**Calculated formation energy, maximum zone-centre phonon frequency without LO shift, bulk modulus and mean nearest-neighbour distance for crystals that contain sulfur**

For 17 crystals that contain sulfur, the formation energy, maximum zone-centre phonon frequency without LO shift, bulk modulus and mean nearest-neighbour distance were calculated with PET-MAD-S 1.6 in UPET 0.3.1 and collected in the table below.

| crystal | structure | formation energy (eV/atom) | max. phonon at Γ, no LO shift (cm⁻¹) | bulk modulus (GPa) | mean nearest-neighbour distance (Å) |
|---|---|---|---|---|---|
| Nb4CS3 | P3m1 | -0.874 | 609 | 179.73 | 2.4323 |
| Ru2PS2Br | P2_1 | -0.509 | 453 | 146.16 | 2.2800 |
| Zn5SeS4 | R3m | -0.985 | 332 | 71.93 | 2.3451 |
| Zn5Cd2S7 | R3m | -0.941 | 354 | 69.11 | 2.3569 |
| CuAgHgGeS4 | I-4 | -0.356 | 347 | 62.63 | 2.3342 |
| MgZnCd2S4 | P3m1 | -1.070 | 382 | 61.61 | 2.4320 |
| BeAg2SnS4 | I-42m | -0.550 | 560 | 61.45 | 2.2761 |
| CdPb3S4 | R-3m | -0.706 | 248 | 60.77 | 2.8979 |
| ZnHgSeS | P3m1 | -0.552 | 306 | 57.10 | 2.4602 |
| MgHgS2 | P-4m2 | -0.943 | 348 | 56.57 | 2.4835 |
| MgAg2GeS4 | I-4 | -0.675 | 362 | 54.52 | 2.3409 |
| Pb7Se5S2 | C2/m | -0.688 | 196 | 49.73 | 3.0320 |
| Cd8Te3Se3S2 | Pm | -0.685 | 263 | 45.28 | 2.6448 |
| Ag2HgSnTe2S2 | Fmm2 | -0.227 | 285 | 45.21 | 2.5804 |
| Hf2Pt2SeS7 | Cm | -1.033 | 336 | 43.50 | 2.4471 |
| Hg4Te3S | P-4m2 | -0.196 | 203 | 41.63 | 2.7561 |
| Ga2In2SeS3 | Pm | -0.669 | 365 | 27.89 | 2.4473 |

Of the crystals listed, Nb4CS3 had the highest maximum zone-centre phonon frequency without LO shift, 609 cm⁻¹, and Pb7Se5S2 had the lowest maximum zone-centre phonon frequency without LO shift, 196 cm⁻¹. The crystals with the larger mean nearest-neighbour distance generally had the lower maximum zone-centre phonon frequency without LO shift. An exception was Nb4CS3: its mean nearest-neighbour distance of 2.4323 Å was larger than the 2.3342 Å of CuAgHgGeS4, yet its maximum zone-centre phonon frequency without LO shift, 609 cm⁻¹, was higher than that of CuAgHgGeS4, 347 cm⁻¹. For the 3 crystals that contain tellurium, the mean maximum zone-centre phonon frequency without LO shift came to 250 cm⁻¹. The remaining crystals averaged 371 cm⁻¹.